Calculated distance to the site's neighbours and maximum gap near the Fermi level of point defects in crystals that contain tellurium

The table lists distance to the site's neighbours and maximum gap near the Fermi level for 7 point defects in crystals that contain tellurium, all calculated with PBE+D3(BJ) in GPAW.

| crystal | crystal structure | defect | mean distance to neighbours (Å) | max. gap near the Fermi level (eV) |
|---|---|---|---|---|
| WMoTe2S2 | P-6m2 | Al-doped, cell of 24 atoms | 2.44 | 0.460 |
| WMoTeS3 | P3m1 | As-doped, cell of 24 atoms | 2.56 | 0.305 |
| W2TeSe3 | P3m1 | 8.33% Sb | 2.74 | 0.592 |
| WMoTeSe3 | P3m1 | Sb-doped, cell of 36 atoms | 2.79 | 0.504 |
| Ga2TeSe | Cm | I-doped, cell of 36 atoms | 2.85 | 0.825 |
| BiSbTeSe2 | R3m | 25% As | 3.02 | 0.245 |
| PbBi2Sb2Te7 | P3m1 | Cd-doped, cell of 36 atoms | 3.05 | 0.388 |

- With 3.05 Å, Cd-doped PbBi2Sb2Te7 has the largest distance to the site's neighbours in the table, while Al-doped WMoTe2S2 has the smallest, 2.44 Å.
- In this table the maximum gap near the Fermi level and the distance to the site's neighbours show no clear relation.
- On average, the distance to the site's neighbours is 2.63 Å for the 4 crystals that contain tungsten and 2.97 Å for the others.